The table gives the mean nearest-neighbour distance, band gap, density and formation energy of 11 crystals of 5 elements, all of which I computed at the PBEsol level using GPAW.

```
crystal,structure,mean nearest-neighbour distance (Å),band gap (eV),density (g/cm³),formation energy (eV/atom)
Zn3Al3As2PS3,Cm,2.34,1.42,3.7,-0.6525
CsRbPdBr5Cl,Imm2,2.71,0.45,4.5,-1.1836
CdCu4HgSi2O8,Pm,1.81,0.00,6.6,-1.2687
Zn2Cd2GeSnO8,Pmm2,1.99,0.62,6.5,-1.4461
Li4Fe4SbAsP2,I4mm,2.40,0.00,4.9,-0.4970
HfTiSiSnO8,Pmmm,1.94,1.41,6.4,-2.6069
Al5In3Bi2Sb4P2,Cm,2.57,0.00,5.2,-0.0756
Cu2HgGeTe2S2,Fmm2,2.41,0.00,6.3,-0.1792
SnPbSb2Cl2O4,Amm2,2.37,1.57,6.5,-1.3281
Ge3Sn2TeSe2S2,Cm,2.62,0.30,5.5,-0.2817
Y2Re4Si2BC,C2/m,2.21,0.00,10.7,-0.4818
```

I observe a tendency for the formation energy to decrease as the band gap increases, with some exceptions. An exception is found for Ge3Sn2TeSe2S2 and CdCu4HgSi2O8: the band gap of Ge3Sn2TeSe2S2 is larger (0.30 eV against 0.00 eV), yet its formation energy is higher (-0.2817 eV/atom against -1.2687 eV/atom).